The table below gives the maximum atomic spin moment, formation energy and degree of spin polarisation near the Fermi level of 7 crystals that contain strontium. All values were obtained from r2SCAN calculations carried out in VASP.

| crystal | structure | max. spin moment of an atom (μB) | formation energy (eV/atom) | degree of spin polarisation (%) |
|---|---|---|---|---|
| Sr2MnMoO6 | Fm-3m | 4.079 | -2.70 | 11 |
| Sr3Mn2O5 | Immm | 3.398 | -2.62 | 12 |
| SrCaRu2O6 | P4/mmm | 1.478 | -2.02 | 66 |
| SrMnAgAs2 | I-4m2 | 4.064 | -0.69 | 74 |
| SrMgZrVO6 | F-43m | 0.956 | -2.94 | 100 |
| Sr2CrGeO6 | Fm-3m | 2.121 | -2.57 | 100 |
| Sr2CrPbO6 | Fm-3m | 2.075 | -2.21 | 100 |

No clear relationship between the maximum atomic spin moment and the formation energy is apparent in this table.